## Table of formation energies for crystals of space group Pmma

The table below lists the formation energies of 7 crystals of space group Pmma, as I calculated them with PBE in CP2K. Unlike the other columns, the mean atomic mass comes from the formula, not from the calculations.

| crystal | mean atomic mass (u) | formation energy (eV/atom) |
|---|---|---|
| CrWO6 | 41.48 | -1.789 |
| LaTiNO2 | 46.56 | -2.658 |
| Ni2CuGe2 | 65.24 | -0.203 |
| TaNbP2 | 83.95 | -0.616 |
| Y2MgAlIr2 | 102.26 | -0.640 |
| TiTaRu2 | 107.74 | -0.545 |
| NbHg | 146.75 | 0.267 |

I find that a higher formation energy usually goes with a higher mean atomic mass here. The tendency does not hold for Ni2CuGe2 and Y2MgAlIr2. The formation energy of Ni2CuGe2 is higher (-0.203 eV/atom against -0.640 eV/atom), but its mean atomic mass (65.24 u) is lower than that of Y2MgAlIr2 (102.26 u). The formation energy of NbHg, 0.267 eV/atom, is the highest in the table, and that of LaTiNO2, -2.658 eV/atom, is the lowest.